### Crystals of space group F-43m and their mean nearest-neighbour distance and longitudinal speed of sound

For this table we took 9 crystals of space group F-43m and ran PET-OMat-S calculations in UPET to get their mean nearest-neighbour distance and longitudinal speed of sound.

```
crystal     mean nearest-neighbour distance (Å)  longitudinal speed of sound (km/s)
BaSrTaAlO6                                2.141                               6.503
TiNi4Mo                                   2.493                               6.141
CaZnCr4S8                                 2.415                               5.431
SrNiWPbO6                                 2.137                               5.247
TiCu4W                                    2.551                               4.897
TiCoPtMo                                  2.642                               4.814
AlAgPtRu                                  2.700                               4.466
LiTiFePt                                  2.586                               4.018
LuScGaAu                                  3.002                               3.541
```

Looking down the mean nearest-neighbour distance column, LuScGaAu came out on top with 3.002 Å, while SrNiWPbO6 was at the other end with 2.137 Å. There was a rough trend the other way round: a higher longitudinal speed of sound tended to come with a smaller mean nearest-neighbour distance. An exception we marked was TiNi4Mo. Its longitudinal speed of sound of 6.141 km/s was higher than the 5.247 km/s of SrNiWPbO6, but its mean nearest-neighbour distance of 2.493 Å came out larger than the 2.137 Å of SrNiWPbO6.